Results for crystals that contain aluminium: band gap and volume per atom

For 9 crystals that contain aluminium, the band gap and volume per atom were calculated with WC in GPAW. The results are given in the following table. The mean atomic mass is included for reference. It is determined by the formula, not by the calculations.

```
crystal      structure  mean atomic mass (u)  band gap (eV)  volume per atom (Å³)
AlNiCu2          F-43m                    53           0.00                  11.7
MgAlSi4           P2/m                    27           0.00                  18.2
AlAs              Cmcm                    51           0.00                  18.2
MnAlCo2        Heusler                    50           0.00                  11.3
GaAlSb2          P-4m2                    85           0.42                  28.8
Al2InSb3          P3m1                    89           0.69                  30.7
Al3GaAs2P2       P-4m2                    45           1.40                  21.7
CaAlInTe2S2         C2                    72           2.25                  29.9
Al2CdS4         spinel                    42           2.50                  19.2
```

As a rule, though not without exceptions, the crystals with the larger band gap are also those with the larger volume per atom. This does not hold for Al2CdS4 and Al2InSb3. The band gap is 2.50 eV for Al2CdS4 and 0.69 eV for Al2InSb3, whereas the volume per atom is 19.2 Å³ for Al2CdS4 and 30.7 Å³ for Al2InSb3, so that the volume per atom of Al2CdS4 is smaller. It should be noted that WC generally gives band gaps below the measured ones.